The volume per atom and maximum atomic spin moment of 11 crystals that contain gallium were computed at the PBE+U level with VASP 6.6.1. The table below gives the results.

```
crystal               volume per atom (Å³)  max. spin moment of an atom (μB)
Gd3Zn6Ga2 (I4mm)                     19.47                              7.04
GdGa2Au2 (P4/nmm)                    20.38                              6.96
GdGa2NiHg2 (Cmcm)                    20.31                              6.93
Gd2Ga9Rh3 (Cmcm)                     17.12                              6.92
GdGa2Pd9 (I4_1/amd)                  16.76                              6.90
EuAl4Ga4Fe4 (I4/mmm)                 15.09                              6.70
AlGaFe4O8 (F-43m)                    10.61                              4.14
NaGa3Co2O8 (Pmna)                    10.75                              3.07
Ba2Ga3CoO8 (P2_1)                    16.28                              3.01
RbGaNiF6 (Imma)                      15.37                              1.84
AlGaNiO4 (Imma)                      10.23                              1.81
```

Of all entries, GdGa2Au2 gave the largest volume per atom (20.38 Å³) and AlGaNiO4 the smallest (10.23 Å³). A larger maximum atomic spin moment tended to go with a larger volume per atom. An exception appeared between AlGaFe4O8 and RbGaNiF6. The maximum atomic spin moment was 4.14 μB for AlGaFe4O8 and 1.84 μB for RbGaNiF6, but the volume per atom was 10.61 Å³ and 15.37 Å³, so the volume per atom of AlGaFe4O8 was smaller.